For 6 crystals of three elements we calculated the mean nearest-neighbour distance and electronic permittivity with r2SCAN in the unnamed plane-wave code, and the results are in the table below. The mean atomic mass is simply derived from the formula, so it does not depend on the calculations.

| crystal | mean nearest-neighbour distance (Å) | mean atomic mass (u) | electronic relative permittivity |
|---|---|---|---|
| CsNbO3 (P4mm) | 2.1129 | 55 | 3.914 |
| CaMgSe2 (C2/m) | 2.6799 | 56 | 4.411 |
| AlBN2 (Pmc2_1) | 1.6579 | 16 | 4.503 |
| BaTiO3 (R-3) | 2.0475 | 47 | 4.523 |
| LuYF6 (P2/m) | 2.2194 | 47 | 2.310 |
| ZnGa2Se4 (I-4) | 2.4276 | 74 | 6.748 |

CaMgSe2 comes out with the largest mean nearest-neighbour distance, at 2.6799 Å, while AlBN2 has the smallest mean nearest-neighbour distance, at 1.6579 Å. On the whole, the mean nearest-neighbour distance and the mean atomic mass go up together: a larger mean nearest-neighbour distance tends to come with a higher mean atomic mass. CaMgSe2 and ZnGa2Se4 do not follow this. The mean nearest-neighbour distance of CaMgSe2 is larger (2.6799 Å versus 2.4276 Å), but its mean atomic mass of 56 u is lower than the 74 u of ZnGa2Se4.